### The Debye temperature and Poisson's ratio of crystals of space group Pmm2

This table collects the Debye temperature and Poisson's ratio of 19 crystals of space group Pmm2. Each value was calculated in MACE 0.3.16 with MACE-MPA-0.

```json
[
  {"crystal": "CeAuBiSb", "elastic Debye temperature (K)": 188.4, "Poisson's ratio": 0.2867},
  {"crystal": "AlAg6As", "elastic Debye temperature (K)": 191.8, "Poisson's ratio": 0.3905},
  {"crystal": "Zn2Cd2Te2SeS", "elastic Debye temperature (K)": 197.6, "Poisson's ratio": 0.3285},
  {"crystal": "MnCd3S4", "elastic Debye temperature (K)": 212.7, "Poisson's ratio": 0.3701},
  {"crystal": "ZnSnSbP", "elastic Debye temperature (K)": 218.4, "Poisson's ratio": 0.3383},
  {"crystal": "ZrHf2VO8", "elastic Debye temperature (K)": 285.5, "Poisson's ratio": 0.4052},
  {"crystal": "Co3Cu3Sn2", "elastic Debye temperature (K)": 316.0, "Poisson's ratio": 0.3429},
  {"crystal": "Al2CuAg", "elastic Debye temperature (K)": 320.8, "Poisson's ratio": 0.3413},
  {"crystal": "Al2GaBAs4", "elastic Debye temperature (K)": 341.0, "Poisson's ratio": 0.3031},
  {"crystal": "Al3SbAsP", "elastic Debye temperature (K)": 358.8, "Poisson's ratio": 0.2981},
  {"crystal": "NiCu2Ru", "elastic Debye temperature (K)": 372.2, "Poisson's ratio": 0.3288},
  {"crystal": "CoNi6Pt", "elastic Debye temperature (K)": 413.4, "Poisson's ratio": 0.3232},
  {"crystal": "FeCo7", "elastic Debye temperature (K)": 434.3, "Poisson's ratio": 0.3178},
  {"crystal": "Co6NiRh", "elastic Debye temperature (K)": 468.4, "Poisson's ratio": 0.3015},
  {"crystal": "Nb2AsP", "elastic Debye temperature (K)": 475.8, "Poisson's ratio": 0.2819},
  {"crystal": "BaSrZr2O6", "elastic Debye temperature (K)": 489.9, "Poisson's ratio": 0.2795},
  {"crystal": "FeCoNi6", "elastic Debye temperature (K)": 493.9, "Poisson's ratio": 0.3017},
  {"crystal": "Ba2SrZr3O9", "elastic Debye temperature (K)": 498.0, "Poisson's ratio": 0.2706},
  {"crystal": "BaSrZrTiO6", "elastic Debye temperature (K)": 498.9, "Poisson's ratio": 0.2602}
]
```

A crystal with a higher Debye temperature usually has a lower Poisson's ratio, with some exceptions. One counterexample is NiCu2Ru, whose Debye temperature of 372.2 K is higher than that of CeAuBiSb (188.4 K). Its Poisson's ratio of 0.3288 is nevertheless higher than the 0.2867 found for CeAuBiSb. The Poisson's ratio ranges from 0.2602 for BaSrZrTiO6 to 0.4052 for ZrHf2VO8. Of the crystals in the table, 3 contain barium. Their mean Poisson's ratio is 0.2701, against 0.3287 for the others.

The calculations say nothing about whether these crystals can all be made. Some of them exist only on paper.